The table below lists the electron affinity, ionisation energy and minimum direct gap of 12 films that contain phosphorus, as calculated with HSE06@PBE in GPAW. All structures were first relaxed with PBE, and the calculations were then performed on them.

```
crystal	crystal structure	film	electron affinity (eV)	ionisation energy (eV)	minimum direct gap (eV)
K4ZnP2(11-20)	R-3m	11.3 Å	2.0	3.147	1.2
Ga2InAsP2(100)	Imm2	4.0 Å	3.3	5.811	2.5
Al2Ga2AsP3(010)	Cm	3.9 Å	3.5	6.280	2.9
GaInAsP(010)	Cm	8.3 Å	3.7	5.456	1.7
In6BiSb2AsP2(100)	–	9 Å, Bi at the surface	3.8	4.521	0.7
GaAlP2(010)	Pmc2_1	20.2 Å	3.8	5.899	2.4
Al2InP3(100)	Imm2	8.0 Å	3.8	6.084	2.5
GaP(110)	–	12 Å, P at the surface	3.9	5.759	2.5
Mg2PBr(11-20)	R3m	16.9 Å	4.0	5.551	1.6
Ga3InP4(11-20)	P3m1	5.9 Å	4.2	6.019	1.8
AlGa4P5(010)	Imm2	9.7 Å	4.2	5.901	2.3
Al5As2P3(100)	Imm2	5.9 Å	4.9	5.899	1.2
```

On the whole, the crystals with the higher ionisation energy are also those with the larger minimum direct gap. Compare Ga3InP4(11-20) with Ga2InAsP2(100). The ionisation energy is higher for Ga3InP4(11-20) (6.019 eV, against 5.811 eV), while the minimum direct gap of Ga3InP4(11-20) is smaller (1.8 eV, against 2.5 eV). Although the ionisation energy is almost equal for AlGa4P5(010) (5.901 eV) and Al5As2P3(100) (5.899 eV), the minimum direct gap differs markedly, at 2.3 eV against 1.2 eV.